Minimum direct gaps of crystals of space group P-6m2

Below are minimum direct gaps of 6 crystals of space group P-6m2. We calculated them with PySCF at the PBE0 level. The geometries come from an earlier relaxation with r2SCAN. Note on the mass column: these values come from the formulas, not from the calculations.

| crystal | mean atomic mass (u) | minimum direct gap (eV) |
|---|---|---|
| BaSb | 129.5 | 2.145 |
| BaAs | 106.1 | 2.223 |
| BaP | 84.2 | 2.005 |
| SiSn | 73.4 | 1.379 |
| SiGe3 | 61.5 | 1.422 |
| SiGe | 50.4 | 1.860 |

The mean atomic mass tends to follow the minimum direct gap. Higher values of one mostly come with higher values of the other. SiGe and SiSn go against this tendency. SiGe has the larger minimum direct gap (1.860 eV against 1.379 eV), but its mean atomic mass is lower (50.4 u against 73.4 u). The minimum direct gap ranges from 1.379 eV for SiSn to 2.223 eV for BaAs.